Point defects in crystals that contain tungsten: calculated change in volume per atom and distance to the site's neighbours

For 14 point defects in crystals that contain tungsten, the table lists the change in volume per atom and distance to the site's neighbours as computed with r2SCAN. I ran all calculations in the unnamed plane-wave code.

```
crystal  crystal structure                                                              defect  change in volume (%)  mean distance to neighbours (Å)
WGe                  P2_13                                                               25% P                -2.023                           2.8270
WN                 WC type                                           V-doped, cell of 36 atoms                -0.827                           2.1618
W2B                 I4/mcm                                          Re-doped, cell of 24 atoms                -0.398                           2.7517
W                    Pm-3n                                          Mo-doped, cell of 32 atoms                -0.052                           2.8254
Al10WMo               P312                                          Ga-doped, cell of 48 atoms                 0.052                           2.7837
WMo                   C2/m                                          Ta-doped, cell of 24 atoms                 0.470                           2.7595
WMoC2                 Pmm2                                                            12.5% Nb                 0.696                           2.2377
WMo7N8               P-6m2                                                             12.5% B                 1.496                           2.2172
WSi2                P6_222                                          Pt-doped, cell of 27 atoms                 1.738                           2.6386
WSi4C5                 R3m                                          Sn-doped, cell of 40 atoms                 2.166                           2.0932
WO3                 P4/nmm                                                            12.5% Hf                 2.357                           2.0207
W2MoN3               P-6m2  Se-doped, +2% biaxial strain in the (0001) plane, cell of 24 atoms                 2.799                           2.4134
HfWO5                   Pm                                                               10% N                 3.185                           2.0825
WB3                   R-3m                                          Al-doped, cell of 32 atoms                 3.522                           1.9771
```

The distance to the site's neighbours ranges from 1.9771 Å for Al-doped WB3 to 2.8270 Å for WGe with 25% P. Crystals with a larger change in volume per atom tend to have a smaller distance to the site's neighbours. An exception is found for Ta-doped WMo and V-doped WN: the change in volume per atom of Ta-doped WMo is larger (0.470 % against -0.827 %), yet its distance to the site's neighbours is larger (2.7595 Å against 2.1618 Å).